**Crystals that contain lead: minimum direct gap and formation energy**

The table lists minimum direct gap and formation energy for 7 crystals that contain lead, all computed with PBE in VASP 6.6.1.

| crystal | structure | minimum direct gap (eV) | formation energy (eV/atom) |
|---|---|---|---|
| SiPbC2 | I-42d | 1.5 | 0.6231 |
| GePbB12 | P4/mmm | 0.5 | 0.2133 |
| Mg2Pb3Se2S3 | R3m | 0.8 | -0.8139 |
| Pb2ClOF | Cmme | 2.7 | -1.5984 |
| CdPbF4 | R-3m | 3.7 | -2.2683 |
| ScNbPb2O6 | Pmm2 | 2.4 | -2.3121 |
| SrHf2PbO6 | Amm2 | 3.6 | -2.9803 |

A larger minimum direct gap usually goes with a lower formation energy. SiPbC2 and GePbB12 go against this: SiPbC2 has the larger minimum direct gap (1.5 eV vs 0.5 eV), yet its formation energy is higher (0.6231 eV/atom vs 0.2133 eV/atom). Split the table: the 3 crystals that contain oxygen average -2.2969 eV/atom in formation energy, the others -0.5615 eV/atom.